# Values of formation energy, density of states near the Fermi level and maximum zone-centre phonon frequency without LO shift for crystals that contain titanium

We calculated the formation energy, density of states near the Fermi level and maximum zone-centre phonon frequency without LO shift of 9 crystals that contain titanium with r2SCAN, using GPAW, and collected the results in this table. Unlike the other columns, the mean atomic mass is simply worked out from each formula.

```
crystal             formation energy (eV/atom)  DOS within 0.2 eV of the Fermi level (states/eV per atom)  max. phonon at Γ, no LO shift (cm⁻¹)  mean atomic mass (u)
TiNbRu2 (Heusler)                      -0.5341                                                       0.97                                216.67                 85.73
Ti3Au (Pm-3n)                          -0.3886                                                       0.90                                317.79                 85.14
Ti3Au (Cu3Au type)                     -0.2595                                                       1.48                                263.87                 85.14
TiMo (Cmmm)                            -0.0717                                                       1.13                                235.75                 71.91
TiGe (NiAs type)                       -0.4943                                                       0.35                                309.88                 60.25
TiCu (P4/nmm)                          -0.1500                                                       0.58                                311.83                 55.71
Ti3Cu (Cu3Au type)                      0.0333                                                       1.60                                268.74                 51.79
TiAlNi2 (Heusler)                      -0.6401                                                       0.81                                332.96                 48.06
TiAl (P4/nmm)                          -0.1931                                                       0.93                                292.80                 37.42
```

The highest maximum zone-centre phonon frequency without LO shift in the table belongs to TiAlNi2, at 332.96 cm⁻¹, and the lowest maximum zone-centre phonon frequency without LO shift belongs to TiNbRu2, at 216.67 cm⁻¹. On the whole, a higher maximum zone-centre phonon frequency without LO shift goes along with a lower density of states near the Fermi level in this table. Not every pair fits. The maximum zone-centre phonon frequency without LO shift of Ti3Cu is higher than that of TiNbRu2 (268.74 cm⁻¹ against 216.67 cm⁻¹), and still the density of states near the Fermi level of Ti3Cu is higher (1.60 states/eV per atom against 0.97 states/eV per atom).